Calculated effective hole mass, band gap and effective electron mass for crystals with the rock-salt structure

This entry holds the effective hole mass, band gap and effective electron mass of 8 crystals with the rock-salt structure, as calculated with r2SCAN in Quantum ESPRESSO. The structures used here come from earlier relaxations with PBEsol.

```
crystal  hole mass (mₑ)  band gap (eV)  electron mass (mₑ)
LiCl              1.147           7.39                0.46
KCl               1.680           5.82                0.44
BaS               0.600           2.54                0.43
CaS               0.511           2.81                0.41
NaCl              1.322           5.94                0.40
MgS               0.520           3.55                0.35
CsI               1.267           4.56                0.35
RbI               1.185           4.49                0.34
```

Crystals with a larger band gap tend to have a larger effective hole mass as well, though not in every case. Compare LiCl and KCl: band gap 7.39 eV and 5.82 eV, effective hole mass 1.147 mₑ and 1.680 mₑ. Here the crystal with the larger band gap has the smaller effective hole mass, against the trend. The band gap is largest for LiCl, with 7.39 eV, and smallest for BaS, with 2.54 eV.